Table of maximum atomic spin moments for crystals that contain oxygen

The table below gives the maximum atomic spin moments of 12 crystals that contain oxygen, as calculated with HSE06 in VASP 6.6.1. All structures used here had first been relaxed with PBEsol. Unlike the other columns, the mean atomic mass follows from the formula and not from the calculations.

| crystal | structure | max. spin moment of an atom (μB) | mean atomic mass (u) |
|---|---|---|---|
| MgCo2O3 | P3m1 | 2.661 | 31.69 |
| VAlO3 | R32 | 1.880 | 25.18 |
| LiFeNO4 | Pnma | 3.670 | 20.11 |
| V2MnCoO7 | C2 | 4.415 | 29.80 |
| CaTiFe2O6 | R3 | 4.124 | 29.56 |
| GaFe3O6 | R3 | 4.161 | 33.33 |
| Ba2Sr2RhIrO8 | Amm2 | 1.042 | 62.36 |
| Fe2As2O7 | C2/m | 3.682 | 33.96 |
| CrO2 | P4_2/mnm | 1.940 | 28.00 |
| LiFeAsO4 | Pnma | 3.691 | 28.81 |
| MnCd2O4 | I4/mmm | 2.849 | 49.11 |
| FeCO3 | R-3c | 3.704 | 23.17 |

The maximum atomic spin moment ranges from 1.042 μB for Ba2Sr2RhIrO8 to 4.415 μB for V2MnCoO7. No clear tendency is found when the mean atomic mass is compared with the maximum atomic spin moment in this set. The 6 crystals that contain iron have a mean maximum atomic spin moment of 3.839 μB, and the others one of 2.465 μB.